# Computed ionisation energy, electron affinity and band gap across a set of films with (001) faces that contain oxygen

Using VASP, the ionisation energy, electron affinity and band gap of the 10 films with (001) faces that contain oxygen collected in this table were computed with r2SCAN. Before these calculations, the structures had been relaxed with PBEsol.

| crystal | crystal structure | film | ionisation energy (eV) | electron affinity (eV) | band gap (eV) |
|---|---|---|---|---|---|
| YNbO4(001) | P2/c | 10.5 Å | 7.486 | 3.613 | 3.873 |
| GeO2(001) | – | 7 Å, Ge at the surface | 7.402 | 6.268 | 1.134 |
| TiO2(001) | Pbcn | 9.8 Å | 7.325 | 4.444 | 2.881 |
| AlHO2(001) | Pa-3 | 11.9 Å | 7.305 | 2.291 | 5.014 |
| HfTiO4(001) | C2/m | 12.9 Å | 7.018 | 3.430 | 3.587 |
| NaTaO3(001) | Pnma | 10.9 Å | 6.634 | 3.211 | 3.423 |
| LiAlO2(001) | P4_12_12 | 9.4 Å | 6.620 | 2.130 | 4.491 |
| GeSnO4(001) | P-42_1m | 18.3 Å | 6.075 | 5.512 | 0.563 |
| MnWO4(001) | P2/c | 10.0 Å | 5.648 | 4.148 | 1.500 |
| Ti3O5(001) | Cmcm | 5.0 Å | 4.881 | 3.684 | 1.197 |

Moving to entries with a larger electron affinity, one usually finds that the band gap is smaller. Compared with NaTaO3(001), YNbO4(001) has a larger electron affinity (3.613 eV vs. 3.211 eV) and still a larger band gap (3.873 eV vs. 3.423 eV), contrary to the trend.

Likewise, TiO2(001) shows the larger electron affinity when compared with Ti3O5(001) (4.444 eV and 3.684 eV, respectively), but its band gap is larger (2.881 eV against 1.197 eV). The smallest electron affinity is found for LiAlO2(001) (2.130 eV), the largest electron affinity for GeO2(001) (6.268 eV).